**Formation energy and isotopically pure lattice thermal conductivity at 300 K in crystals of space group Cm, computed values**

Here you find calculated formation energy and isotopically pure lattice thermal conductivity at 300 K for 14 crystals of space group Cm. The method is PBEsol, and the program is VASP 6.6.1. No calculation is needed for the mean atomic mass. The formula gives it. These calculations do not show whether all of these crystals can be made. Some exist only on paper.

\begin{tabular}{lrrr}
\hline
crystal & formation energy (eV/atom) & mean atomic mass (u) & lattice thermal conductivity at 300 K, single isotopes (W/(m K)) \\
\hline
AlInBAs3 & -0.070 & 63 & 20 \\
AlIn2BiAs2 & -0.127 & 103 & 5 \\
Ge3TeSeS & -0.188 & 76 & 1 \\
AlIn2SbAs2 & -0.192 & 88 & 11 \\
Al2InBiP2 & -0.213 & 73 & 12 \\
Al2GaSb2P & -0.217 & 66 & 22 \\
AlInBP3 & -0.220 & 41 & 28 \\
Al2InAsP2 & -0.412 & 51 & 22 \\
AlGa2AsP2 & -0.420 & 51 & 30 \\
AlGa2P2N & -0.464 & 40 & 26 \\
Al2GaAsP2 & -0.469 & 43 & 32 \\
ZnGaAgSe3 & -0.479 & 80 & 3 \\
ZnGaCuSe3 & -0.515 & 73 & 9 \\
Al2GaP2N & -0.615 & 33 & 33 \\
\hline
\end{tabular}

Of all crystals in the table, Al2GaP2N has the highest isotopically pure lattice thermal conductivity at 300 K (33 W/(m K)). Ge3TeSeS has the lowest isotopically pure lattice thermal conductivity at 300 K (1 W/(m K)). Crystals with a higher mean atomic mass tend to have a lower isotopically pure lattice thermal conductivity at 300 K. Take AlIn2BiAs2 and Ge3TeSeS. The mean atomic mass of AlIn2BiAs2 is higher (103 u vs. 76 u), but its isotopically pure lattice thermal conductivity at 300 K is higher (5 W/(m K) vs. 1 W/(m K)). This goes against the trend. Group the crystals by whether they contain selenium. The 3 that do have a mean isotopically pure lattice thermal conductivity at 300 K of 4 W/(m K). Those that do not have a mean of 22 W/(m K).